Results for crystals of two elements: shear modulus, transverse speed of sound, elastic constant C11 and elastic constant C12

This table holds calculated values of the shear modulus, transverse speed of sound, elastic constant C11 and elastic constant C12 for 16 crystals of two elements, obtained with MS2 in GPAW 26.7.0.

| crystal | structure | shear modulus (GPa) | transverse speed of sound (km/s) | C11 (GPa) | C12 (GPa) |
|---|---|---|---|---|---|
| CdSe | wurtzite | 14 | 1.612 | 71.78 | 44.2 |
| Mg2Sn | antifluorite | 26 | 2.713 | 74.11 | 29.9 |
| InAs | zinc blende | 28 | 2.220 | 81.61 | 45.7 |
| PbS | rock salt | 32 | 2.054 | 144.67 | 16.8 |
| AlSb | zinc blende | 33 | 2.776 | 87.83 | 42.5 |
| GaSb | zinc blende | 33 | 2.435 | 85.83 | 39.3 |
| InP | zinc blende | 33 | 2.659 | 98.89 | 55.2 |
| LaS | rock salt | 42 | 2.729 | 210.85 | 24.4 |
| GaAs | zinc blende | 45 | 2.921 | 115.61 | 53.5 |
| CeS | rock salt | 51 | 2.835 | 256.25 | 14.1 |
| GeS | rock salt | 52 | 3.400 | 191.79 | 9.7 |
| ZnO | rock salt | 72 | 3.214 | 268.30 | 152.9 |
| NbMo | CsCl type | 87 | 3.017 | 395.28 | 141.9 |
| NiO | rock salt | 88 | 3.615 | 383.86 | 131.2 |
| MgO | rock salt | 131 | 6.039 | 308.46 | 93.5 |
| TaC | rock salt | 231 | 3.982 | 785.80 | 129.9 |

The transverse speed of sound and the shear modulus largely go together: a higher transverse speed of sound usually comes with a higher shear modulus. Compared with PbS, Mg2Sn has a higher transverse speed of sound, 2.713 km/s against 2.054 km/s, but a shear modulus that is lower, 26 GPa against 32 GPa. Splitting the table, we find a mean transverse speed of sound of 4.289 km/s for the 3 crystals that contain oxygen and of 2.719 km/s for the rest.